On the maximum atomic spin moment and Fermi velocity of crystals of space group P4/mmm

Calculations with SIESTA at the PBE level furnish the maximum atomic spin moment and Fermi velocity of the 14 crystals of space group P4/mmm collected in the following table. The calculations start from structures that had been relaxed with PBEsol. Unlike the other columns, the mean atomic mass is fixed by the formula alone and was not calculated.

\begin{tabular}{lrrr}
\hline
crystal & mean atomic mass (u) & max. spin moment of an atom (μB) & mean Fermi velocity (×10⁵ m/s) \\
\hline
TiTaCu2 & 88.98 & 0.16 & 2.05 \\
TiNi2W & 87.27 & 0.17 & 2.98 \\
Al2CoRh & 53.95 & 0.27 & 3.70 \\
Ti2MnFe & 51.63 & 0.67 & 4.08 \\
Ni2SeO & 53.09 & 0.90 & 4.41 \\
CoPt & 127.01 & 1.85 & 3.93 \\
AlFe2Ir & 82.72 & 2.13 & 2.61 \\
AlFe2Rh & 60.40 & 2.17 & 2.96 \\
Mn2ZnAl & 50.56 & 2.58 & 3.73 \\
FePt2Mo & 135.49 & 2.96 & 4.54 \\
FeNiPt2 & 126.17 & 3.12 & 3.77 \\
LaMnGa2 & 83.32 & 3.21 & 3.25 \\
Mn2ZnNi & 58.49 & 3.23 & 3.28 \\
LaMg2Mn & 60.61 & 3.60 & 3.46 \\
\hline
\end{tabular}

The extremes of maximum atomic spin moment are found in LaMg2Mn (3.60 μB) and TiTaCu2 (0.16 μB). No evident connection between the maximum atomic spin moment and the Fermi velocity emerges from these values. A mean maximum atomic spin moment of 0.33 μB is found for the 3 crystals that contain titanium, and one of 2.37 μB for the remaining crystals.